Table of crystals that contain hydrogen with elastic constant C11, elastic constant C12, shear modulus and Poisson's ratio

The table lists elastic constant C11, elastic constant C12, shear modulus and Poisson's ratio for 10 crystals that contain hydrogen. I calculated all values with SevenNet-l3i5+D3(BJ) in SevenNet 0.13.0.

| crystal | C11 (GPa) | C12 (GPa) | shear modulus (GPa) | Poisson's ratio |
|---|---|---|---|---|
| BaGaBH2O3 (P6_3/m) | 105.0 | 69 | 24 | 0.3520 |
| CeCuSnH (P-3m1) | 148.4 | 75 | 32 | 0.3330 |
| Na2InH4BrO4 (P4/nmm) | 42.9 | 28 | 13 | 0.3325 |
| Na2InH4IO4 (P4/nmm) | 40.9 | 27 | 13 | 0.3299 |
| Na2InH4O4F (P4/nmm) | 50.9 | 32 | 12 | 0.3295 |
| CeCuGeH (P-3m1) | 192.2 | 87 | 43 | 0.3239 |
| HS (P4_12_12) | 26.4 | 9 | 7 | 0.2809 |
| RbInH8N4 (P4/n) | 26.1 | 5 | 9 | 0.2688 |
| RbGaH8N4 (P4/n) | 26.5 | 5 | 9 | 0.2352 |
| HO (P4_12_12) | 76.7 | 18 | 12 | 0.2079 |

The Poisson's ratio and the elastic constant C12 tend to rise together in this table. Compare Na2InH4BrO4 and CeCuGeH. The Poisson's ratio of Na2InH4BrO4 is higher (0.3325 against 0.3239), but its elastic constant C12, 28 GPa, is lower than that of CeCuGeH, 87 GPa. The tendency fails likewise for RbInH8N4 and HO. Of the two, RbInH8N4 has the higher Poisson's ratio (0.2688 versus 0.2079), but its elastic constant C12 is lower, at 5 GPa versus 18 GPa. Crystals that contain sodium (3 of them) show a mean Poisson's ratio of 0.3306. The others show 0.2860. The Poisson's ratio is highest for BaGaBH2O3, with 0.3520, and lowest for HO, with 0.2079.